Below are 13 crystals that contain germanium with their band gaps, as calculated using VASP with HSE06. Prior to the calculations, each structure was relaxed with PBEsol. The mean atomic mass is not a calculated result. It follows directly from the formula.

| crystal | structure | mean atomic mass (u) | band gap (eV) |
|---|---|---|---|
| Si5Ge | P-3m1 | 35.51 | 0.929 |
| Ti3Pt3Si2Ge | P-62m | 95.29 | 0.000 |
| Si5Ge3 | Pmm2 | 44.79 | 1.068 |
| HfPdGe | half-Heusler | 119.18 | 0.843 |
| RuGe | CsCl type | 86.85 | 0.000 |
| Zr3GeO8 | P2/m | 39.52 | 4.042 |
| Hf3GeO8 | P-4m2 | 61.34 | 2.628 |
| GeSiO3 | cubic perovskite | 29.74 | 3.526 |
| Cd2GeSnP4 | Aem2 | 67.51 | 0.892 |
| Cs2GeSnCl6 | P4/mmm | 66.99 | 0.728 |
| Co3Ge2S2 | R-3m | 55.17 | 0.000 |
| Si3GeO8 | Pmmm | 23.74 | 6.012 |
| HfTiGe2O6 | P4/mmm | 46.76 | 2.369 |

For the 5 entries that contain oxygen, the mean band gap comes to 3.715 eV. For the rest it is 0.557 eV. By and large, mean atomic mass decreases as band gap increases across these crystals. Against the tendency, HfPdGe shows a larger band gap than Co3Ge2S2 (0.843 eV vs. 0.000 eV), while its mean atomic mass is higher (119.18 u vs. 55.17 u).